Computed minimum direct gap, electron affinity and ionisation energy for films that contain lead

Calculated values of the minimum direct gap, electron affinity and ionisation energy for 14 films that contain lead are summarized below. The calculations used HSEsol as implemented in VASP 6.6.1. Relaxation of the crystal structures had been carried out earlier, with PBEsol.

```
crystal              crystal structure                    film  minimum direct gap (eV)  electron affinity (eV)  ionisation energy (eV)
PbF2(001)                   P2_12_12_1                  16.1 Å                      5.5                   2.144                     7.5
CdPbTeSe(11-20)                    R3m                   4.3 Å                      2.6                   3.389                     5.5
Pb2SeS(100)                     Pmn2_1                   4.3 Å                      2.4                   3.050                     5.3
PbSe(110)                    rock salt                   4.3 Å                      2.3                   3.124                     5.3
Pb2TeS(11-20)                     R-3m                   8.7 Å                      1.7                   3.528                     5.1
Cd3Ge5Pb2N10(11-20)                  –  8 Å, Pb at the surface                      1.4                   3.971                     5.4
Pb5Te4Se(11-20)                   R-3m                   9.0 Å                      1.4                   3.831                     5.1
SnPbSe2(11-20)                    R-3m                   8.5 Å                      1.3                   3.675                     4.9
SnPbTeSe(11-20)                    R3m                   8.8 Å                      1.2                   3.764                     4.9
PbTe(001)                    rock salt                   9.7 Å                      1.2                   3.685                     4.9
SnPbSeS(11-20)                     R3m                   6.3 Å                      1.0                   3.917                     4.5
SnPb2S3(010)                      Immm                   8.8 Å                      1.0                   3.435                     4.4
Pb2TeSe(010)                         –  8 Å, Se at the surface                      0.9                   4.286                     5.2
Si3PbC4(11-20)                    P3m1                   8.1 Å                      0.8                   3.924                     4.7
```

As a rule, though not without exceptions, the crystals with the larger minimum direct gaps also show the higher ionisation energies. SnPbSe2(11-20) runs against this trend. Its minimum direct gap is larger than that of Pb2TeSe(010) (1.3 eV against 0.9 eV), yet its ionisation energy is lower (4.9 eV against 5.2 eV). The tendency likewise fails for SnPb2S3(010) and Si3PbC4(11-20). At 1.0 eV, the minimum direct gap of SnPb2S3(010) is larger than the 0.8 eV of Si3PbC4(11-20), while its ionisation energy, at 4.4 eV, is lower than that of Si3PbC4(11-20) (4.7 eV). Of all entries, PbF2(001) shows the largest minimum direct gap and Si3PbC4(11-20) the smallest, at 5.5 eV and 0.8 eV respectively.